I computed the volume per atom, formation energy, density and minimum direct gap for 16 crystals of three elements with PBE, using VASP, and collect the results in the following table.

| crystal | volume per atom (Å³) | formation energy (eV/atom) | density (g/cm³) | minimum direct gap (eV) |
|---|---|---|---|---|
| Al2BiSb (P-4m2) | 31.67 | −0.05 | 5.0 | 0.3 |
| LiAu7O4 (C2/m) | 17.40 | −0.20 | 11.5 | 0.4 |
| HfCoO3 (R3c) | 11.54 | −2.35 | 8.2 | 0.4 |
| Pb2SeS (Pmm2) | 28.78 | −0.55 | 7.6 | 0.5 |
| ZnGeO2 (P3m1) | 15.65 | −1.04 | 4.5 | 0.5 |
| SrCd2P2 (P-3m1) | 24.37 | −0.61 | 5.1 | 0.7 |
| TaIrO4 (P2_1/c) | 10.52 | −1.71 | 11.5 | 0.8 |
| Cd5PbSe6 (P3m1) | 31.42 | −0.57 | 5.5 | 0.8 |
| MgZnTe2 (Cmmm) | 33.65 | −0.62 | 4.3 | 1.5 |
| YGaN2 (P-4m2) | 14.95 | −0.79 | 5.2 | 1.7 |
| Hf2Sn3O10 (R-3m) | 11.19 | −2.23 | 8.6 | 1.7 |
| LiTlBr2 (P4/mmm) | 27.71 | −1.08 | 5.6 | 2.0 |
| MgCd2Br6 (P-3m1) | 31.19 | −0.94 | 4.3 | 2.1 |
| GaHO2 (P2_13) | 7.82 | −1.43 | 5.5 | 2.4 |
| Ca2PbCl6 (P-3m1) | 26.84 | −1.97 | 3.4 | 4.2 |
| ZrHf3O8 (P-43m) | 11.11 | −3.47 | 9.4 | 4.4 |

The formation energy is highest for Al2BiSb, with −0.05 eV/atom, and lowest for ZrHf3O8, with −3.47 eV/atom. In most cases, the crystal with the larger volume per atom also has the higher formation energy. I note an exception in MgCd2Br6 and LiAu7O4: MgCd2Br6 has the larger volume per atom (31.19 Å³, against 17.40 Å³ for LiAu7O4), while its formation energy of −0.94 eV/atom is lower than the −0.20 eV/atom of LiAu7O4. Split into two groups, the table gives a mean formation energy of −2.68 eV/atom for the 3 crystals that contain hafnium and −0.89 eV/atom for all others.